Table of density and volume per atom for crystals of space group P4/mmm that contain tungsten

Here 10 crystals of space group P4/mmm that contain tungsten are compared by their density and volume per atom, each value calculated with MACE-MPA-0 as implemented in MACE 0.3.16.

| crystal | density (g/cm³) | volume per atom (Å³) |
|---|---|---|
| TiWN2 | 10.990 | 9.811 |
| TaWN2 | 15.222 | 10.713 |
| W2SeO9 | 5.848 | 13.976 |
| CuW | 14.687 | 13.985 |
| Mn3Zn4W | 9.039 | 14.011 |
| TiRu2W | 12.403 | 14.521 |
| RuW | 15.732 | 15.036 |
| AlW | 11.377 | 15.385 |
| WMo | 14.657 | 15.849 |
| TaNb2AlW4 | 14.036 | 16.697 |

Within this table, density and volume per atom show no clear relation. Recall that the density equals the mean atomic mass over the volume per atom. If the mass is in u and the volume in Å³, a factor of 1.6605 converts the result to g/cm³. Of all entries, TaNb2AlW4 shows the largest volume per atom (16.697 Å³), while TiWN2 shows the smallest (9.811 Å³).